## The band gap and ionisation energy of films with (100) faces that contain sulfur

The table below lists the band gap and ionisation energy of 12 films with (100) faces that contain sulfur. I calculated all values with PBE in SIESTA. All structures were first relaxed with PBEsol, and the calculations start from those.

```
crystal          crystal structure                    film  band gap (eV)  ionisation energy (eV)
Zn2SeS(100)                 Pmn2_1                   5.8 Å          2.971                     6.1
LiGaSeS(100)                Pmn2_1                   7.8 Å          2.272                     5.8
RbLiS(100)                  P4/nmm                   6.5 Å          2.121                     3.6
Sr2MgB2S6(100)                C2/m                   4.8 Å          1.989                     3.9
ZnCd2S3(100)                    C2                  18.0 Å          1.892                     6.0
Zn5Te2S3(100)                   C2                   8.9 Å          1.407                     5.2
TiCdCu2S4(100)               I-42m                   5.4 Å          1.382                     5.9
Cd5TeSe2S2(100)              I-4m2                   6.5 Å          1.369                     5.3
Zr3S2O4(100)                     –   8 Å, S at the surface          1.355                     6.5
GaInS2(100)                 Pmn2_1                   3.8 Å          1.182                     5.5
MgHg2Te2S(100)                Imm2                   6.7 Å          0.938                     4.9
Si5S2O8(100)                     –  10 Å, S at the surface          0.742                     4.4
```

In this table I find no clear connection between the ionisation energy and the band gap.